This exercise uses 7 crystals of four elements. Their density, density of states at the Fermi level and mean nearest-neighbour distance come from calculations with vdW-DF-cx in SIESTA. The mean atomic mass is not a calculated result. It follows from the formula.

| crystal | mean atomic mass (u) | density (g/cm³) | DOS at the Fermi level (states/eV per atom) | mean nearest-neighbour distance (Å) |
|---|---|---|---|---|
| AlSiPbH (P3m1) | 65.8 | 5.868 | 0.117 | 2.1175 |
| Ba2TiNbO6 (P4/mmm) | 51.1 | 6.419 | 0.200 | 2.1762 |
| ZnSiAsP (R3m) | 49.8 | 3.987 | 0.266 | 2.3420 |
| PtMoTeSe3 (P3m1) | 109.3 | 8.428 | 0.469 | 2.5962 |
| TaMoTeSe3 (P3m1) | 106.9 | 7.994 | 0.768 | 2.6119 |
| NbMoTeSe3 (P3m1) | 92.2 | 6.891 | 0.807 | 2.6128 |
| MoSnTeSe3 (P3m1) | 96.5 | 6.648 | 0.323 | 2.7722 |

Sort the crystals by mean nearest-neighbour distance. The density of states at the Fermi level then mostly grows as well. So a larger mean nearest-neighbour distance tends to mean a higher density of states at the Fermi level. Not every pair follows the trend. Take MoSnTeSe3 and TaMoTeSe3, with a mean nearest-neighbour distance of 2.7722 Å and 2.6119 Å. The density of states at the Fermi level values are 0.323 states/eV per atom and 0.768 states/eV per atom. So the density of states at the Fermi level of MoSnTeSe3 is lower, against the trend. A similar mean nearest-neighbour distance does not mean a similar density of states at the Fermi level. PtMoTeSe3 and TaMoTeSe3 show this. Their mean nearest-neighbour distance values are 2.5962 Å and 2.6119 Å. Their density of states at the Fermi level values are 0.469 states/eV per atom and 0.768 states/eV per atom. The mean density of states at the Fermi level is 0.592 states/eV per atom for the 4 crystals that contain selenium. For the others it is 0.194 states/eV per atom. The density of states at the Fermi level ranges from 0.117 states/eV per atom for AlSiPbH to 0.807 states/eV per atom for NbMoTeSe3.